The following table gives the bulk modulus and elastic constant C11 of 14 crystals that contain arsenic, as calculated with SevenNet-l3i5+D3(BJ) in SevenNet.

| crystal | bulk modulus (GPa) | C11 (GPa) |
|---|---|---|
| LiAsO3 (R-3c) | 44.19 | 113.5 |
| Ga2InAs3 (P6_3mc) | 56.18 | 90.2 |
| CaMg2As2 (P-3m1) | 57.22 | 101.2 |
| AlIn3As4 (P3m1) | 57.35 | 89.9 |
| AlIn2As3 (P3m1) | 59.39 | 95.1 |
| AlGaSbAs (R3m) | 62.66 | 101.4 |
| Al4SbAs3 (P3m1) | 64.16 | 100.4 |
| GaAlAs2 (P3m1) | 67.24 | 105.9 |
| Ga2AsP (P-4m2) | 71.70 | 125.3 |
| AlAs (wurtzite) | 73.26 | 115.5 |
| Al4GaAsP4 (I-4) | 90.43 | 134.0 |
| AlAsO3 (R3m) | 117.20 | 256.4 |
| ScPdAs (half-Heusler) | 128.82 | 138.3 |
| LiAsO2 (R-3m) | 136.51 | 195.9 |

The elastic constant C11 and the bulk modulus tended to rise together: where the elastic constant C11 was higher, the bulk modulus was usually higher as well. This did not hold for LiAsO3 and AlIn2As3. The elastic constant C11 of LiAsO3, 113.5 GPa, exceeded that of AlIn2As3, 95.1 GPa, but the bulk modulus of LiAsO3 was lower, at 44.19 GPa against 59.39 GPa. The elastic constant C11 was highest for AlAsO3, at 256.4 GPa, and lowest for AlIn3As4, at 89.9 GPa.